For 6 films with (111) faces, the table gives the work function and net spin moment per atom as calculated with LDA in GPAW. Structures come from an earlier relaxation with PBE.

| crystal | crystal structure | film | work function (eV) | net moment per atom (μB) |
|---|---|---|---|---|
| FeW3(111) | – | 7 Å, Fe at the surface | 4.671 | 0.5 |
| CoPd(111) | – | 8 Å, Pd at the surface | 5.466 | 0.9 |
| CoRh(111) | – | 8 Å, Rh at the surface | 5.567 | 1.1 |
| CoNi(111) | – | 8 Å, Ni at the surface | 5.315 | 1.2 |
| Fe3Ge(111) | Cu3Au type | 10.5 Å | 4.978 | 1.6 |
| Co(111) | – | 8 Å, Co at the surface | 5.337 | 1.7 |

In this table, net spin moment per atom and work function show no clear relation.